### Summary of surface energy and work function for films with (010) faces

For 17 films with (010) faces we calculated the surface energy and work function with PBEsol in the unnamed plane-wave code. The values are set out in the following table.

```
crystal          crystal structure    film  surface energy (J/m²)  work function (eV)
PdPtTe4(010)                P2_1/c  13.5 Å                    0.4               4.581
Ba6NO3F2(010)                 C2/m   5.9 Å                    0.5               1.975
Ta2NbTe6(010)                 C2/m   7.2 Å                    0.7               4.952
ScZrGa2Ge2(010)               Amm2   7.7 Å                    1.4               4.123
NiPt5SiGe3(010)               Amm2   6.9 Å                    1.4               4.933
GaNiPdAs(010)               Pmn2_1   5.6 Å                    1.4               5.000
Co2SbAs(010)                    Cm  16.4 Å                    1.4               4.936
HfTi2CN2(010)                 Imm2   6.5 Å                    1.6               3.070
Cu4Pd(010)                    I4/m   5.5 Å                    1.8               4.803
Ti2SiGe(010)                  C2/m   5.4 Å                    1.8               4.122
TiTaAl4(010)                  Amm2   5.8 Å                    2.0               4.365
TiAl(010)                     C2/m  13.2 Å                    2.0               3.509
Co2Pd4Si3(010)                Amm2  10.3 Å                    2.2               4.883
TaMo3N4(010)                  C2/m   4.3 Å                    2.8               4.031
FeNiB2(010)                   Amm2   8.6 Å                    3.3               4.816
WMo(010)                      Cmmm   6.7 Å                    3.4               4.867
TaW6(010)                     Fmmm   9.0 Å                    3.5               4.892
```

In this table there is no clear relationship between surface energy and work function. Averaged over the 3 crystals that contain nitrogen, the work function is 3.025 eV. For the others the mean is 4.627 eV. GaNiPdAs(010) shows the largest work function in the table, at 5.000 eV, whilst Ba6NO3F2(010) shows the smallest, at 1.975 eV.